Here we compare 9 point defects in crystals that contain antimony. We calculate their outward shift of the neighbours, maximum shift of a host atom and maximum gap near the Fermi level with r2SCAN, using VASP.

| crystal | crystal structure | defect | mean outward shift of neighbours (Å) | max. shift of a host atom (Å) | max. gap near the Fermi level (eV) |
|---|---|---|---|---|---|
| Ge3Sb2Te3Se3 | Cm | Te vacancy (next to 2 Ge and 3 Sb), cell of 32 atoms | -0.3 | 1.347 | 0.33 |
| AlIn2Sb3 | P3m1 | Al vacancy, cell of 23 atoms | -0.2 | 0.580 | 0.44 |
| BiSbTe2Se | – | Te vacancy (site 3 of 4), sheet, cell of 19 atoms | -0.1 | 0.411 | 0.55 |
| In4Sb3P | Pmm2 | Sb vacancy (site 2 of 2), cell of 31 atoms | -0.1 | 0.725 | 0.53 |
| MnSbSe2I | C2/m | Mn-on-Sb antisite, cell of 30 atoms | -0.1 | 0.222 | 1.05 |
| Sb2S3 | – | Sb-on-S antisite (2-fold site), sheet, cell of 30 atoms | 0.0 | 0.153 | 0.77 |
| Al3In2Sb3As2 | Cm | As-on-In antisite (next to 4 Sb), cell of 30 atoms | 0.0 | 0.158 | 0.76 |
| Al3Ga2Sb5 | Imm2 | Al-on-Ga antisite, cell of 30 atoms | 0.0 | 0.013 | 1.23 |
| Ca4Sb2O | I4/mmm | Ca vacancy (10-fold site), cell of 34 atoms | 0.3 | 0.342 | 1.39 |

Of all entries, the Ca vacancy in Ca4Sb2O shows the largest maximum gap near the Fermi level (1.39 eV), while the Te vacancy in Ge3Sb2Te3Se3 shows the smallest maximum gap near the Fermi level (0.33 eV). The outward shift of the neighbours and the maximum gap near the Fermi level mostly go up together in this table. The As-on-In antisite in Al3In2Sb3As2 and the Mn-on-Sb antisite in MnSbSe2I break the tendency. The outward shift of the neighbours is larger for the As-on-In antisite in Al3In2Sb3As2 (0.0 Å, against -0.1 Å), while the maximum gap near the Fermi level is smaller for the As-on-In antisite in Al3In2Sb3As2 (0.76 eV, against 1.05 eV).